### Tabulated density of states near the Fermi level and net spin moment per atom of crystals that contain manganese

Listed below are 9 crystals that contain manganese together with their density of states near the Fermi level and net spin moment per atom, as calculated with LDA using Quantum ESPRESSO. The crystal structures used in these calculations had previously been relaxed with PBEsol. The mean atomic mass in the table is not a calculated result but follows directly from the chemical formula.

```
crystal	structure	mean atomic mass (u)	DOS within 0.2 eV of the Fermi level (states/eV per atom)	net moment per atom (μB)
MnPt2Sb	Heusler	141.7	0.60	1.0
Mn2Ni4PdPt	Pmmm	80.8	1.11	1.1
MnCu2Sb	Heusler	75.9	0.51	0.9
Mn3Zn5Ag2	P4/mmm	70.7	0.55	0.8
Mn3Cu5Ag2	P4/mmm	69.8	0.66	1.1
MnZn3	Cu3Au type	62.8	0.55	0.5
MnCoNi6	P4/mmm	58.3	1.22	1.1
MnNi3	Cu3Au type	57.8	1.24	1.1
Mn2GaNiN	P4/mmm	50.5	0.59	0.6
```

Crystals with a higher density of states near the Fermi level tend to have a larger net spin moment per atom as well. One counterexample is Mn2GaNiN, whose density of states near the Fermi level of 0.59 states/eV per atom is higher than that of MnCu2Sb (0.51 states/eV per atom). Its net spin moment per atom of 0.6 μB is nevertheless smaller than the 0.9 μB found for MnCu2Sb. MnPt2Sb and Mn2GaNiN differ little in density of states near the Fermi level (0.60 states/eV per atom and 0.59 states/eV per atom) but markedly in net spin moment per atom (1.0 μB and 0.6 μB).